**Calculated maximum shift of a host atom and outward shift of the neighbours of point defects in crystals that contain carbon**

Tblite calculations at the GFN1-xTB level gave the maximum shift of a host atom and outward shift of the neighbours of 12 point defects in crystals that contain carbon shown in the table.

```
crystal   crystal structure                                                                               defect  max. shift of a host atom (Å)  mean outward shift of neighbours (Å)
Si7Sn2C                  Cm                                     C-on-Sn antisite (site 1 of 2), cell of 30 atoms                           0.59                                 -0.53
Si3Ge2C5               P3m1                                     C-on-Ge antisite (site 1 of 2), cell of 40 atoms                           0.35                                 -0.32
Si3Ge5C4                 Pm                                            C vacancy (site 4 of 4), cell of 23 atoms                           1.22                                 -0.24
Si5SnC6                P3m1                                            C vacancy (site 2 of 6), cell of 47 atoms                           0.64                                 -0.18
Ti4CN3               P4/mmm                                            N vacancy (site 2 of 2), cell of 31 atoms                           0.06                                 -0.05
Si4SnC5                 R3m                                            C vacancy (site 4 of 5), cell of 39 atoms                           0.49                                  0.00
Ti3CN2               I4/mmm                                   Ti vacancy (next to 4 C and 2 N), cell of 29 atoms                           0.07                                  0.06
C                   diamond                                                          C vacancy, cell of 53 atoms                           0.08                                  0.08
V3CN2                 P-3m1                                            V vacancy (next to 6 N), cell of 23 atoms                           0.11                                  0.10
Ge7C                  P-43m                                                          C vacancy, cell of 31 atoms                           0.11                                  0.11
SiC                  Cmc2_1  Si vacancy (site 1 of 2), +2% biaxial strain in the (11-20) plane, cell of 31 atoms                           0.28                                  0.24
Si3SnC4                  Cm                                           Si vacancy (site 3 of 3), cell of 31 atoms                           0.82                                  0.47
```

The Si vacancy in Si3SnC4 has the largest outward shift of the neighbours (0.47 Å) and the C-on-Sn antisite in Si7Sn2C the smallest (-0.53 Å). No clear relation between the maximum shift of a host atom and the outward shift of the neighbours can be seen in this table.